Notes on films with (11-20) faces: electron affinity and ionisation energy

The following 10 films with (11-20) faces were calculated with PBEsol. The program was SIESTA. The table shows their electron affinity and ionisation energy. Each structure had first been relaxed with a different method, PBE.

```
crystal             crystal structure    film  electron affinity (eV)  ionisation energy (eV)
Ga4As3P(11-20)                    R3m   8.0 Å                   3.873                   5.008
CsKPtBr3Cl3(11-20)                R3m  11.2 Å                   4.993                   6.493
BeTe(11-20)                  wurtzite  12.0 Å                   3.037                   5.478
SiSnC2(11-20)                    P3m1   5.0 Å                   4.705                   4.721
AlGa2Sb3(11-20)                  P3m1   6.6 Å                   4.547                   4.644
Mn2TeS(11-20)                     R3m   4.2 Å                   4.470                   4.574
Li2ZnSi3(11-20)                  P3m1   4.1 Å                   3.486                   3.595
BN(11-20)                    wurtzite  11.5 Å                   2.833                   6.769
ZnSiSb2(11-20)                    R3m   8.6 Å                   4.450                   4.516
GaAlAs2(11-20)                   P3m1   6.1 Å                   4.423                   5.361
```

Of all entries, BN(11-20) has the highest ionisation energy (6.769 eV). At the other end stands Li2ZnSi3(11-20), with 3.595 eV. Knowing the electron affinity of a crystal in this table does not tell us much about its ionisation energy. On average, the ionisation energy is 4.277 eV for the 3 crystals that contain silicon, and 5.475 eV for the rest.